The entries in the table are the formation energy, density and minimum direct gap of 15 crystals that contain hafnium, computed with PBE in VASP 6.6.1.

```
crystal            formation energy (eV/atom)  density (g/cm³)  minimum direct gap (eV)
KYHf2O6 (Amm2)                          -3.24            6.883                    4.497
HfSiO4 (Pc)                             -3.02            7.532                    4.179
Sr2ZrHfO6 (Amm2)                        -3.33            6.237                    3.874
Zr4HfO10 (I4/m)                         -3.41            7.007                    3.627
HfGeO4 (Pc)                             -2.56            8.149                    3.409
HfZn4Si2GeN8 (P1)                       -0.64            6.074                    2.725
Zr2HfTiO8 (Pmm2)                        -3.29            6.676                    2.294
HfGeSn2O8 (Cm)                          -2.03            6.366                    2.162
Hf2VAlO8 (I-4)                          -3.04            7.482                    1.799
Hf3TiO8 (Cmmm)                          -3.28            9.343                    1.666
HfZn4SnO8 (P2/m)                        -1.87            6.738                    1.572
MgHfCu2Te4 (I-4)                        -0.41            5.724                    1.323
Zr3Hf3N8 (Imm2)                         -1.60            8.082                    0.908
HfC (zinc blende)                       -0.37            9.880                    0.289
ZrHf3Se8 (P-4m2)                        -1.03            7.261                    0.206
```

If the crystals are compared in pairs, the one with the larger minimum direct gap mostly has the lower formation energy. The trend does not hold for HfSiO4 and Zr2HfTiO8. With 4.179 eV, HfSiO4 has the larger minimum direct gap (against 2.294 eV for Zr2HfTiO8), but its formation energy is higher: -3.02 eV/atom against -3.29 eV/atom. The highest formation energy in the table belongs to HfC (-0.37 eV/atom), the lowest to Zr4HfO10 (-3.41 eV/atom). The mean formation energy is -2.91 eV/atom for the 10 crystals that contain oxygen and -0.81 eV/atom for all other crystals in the table.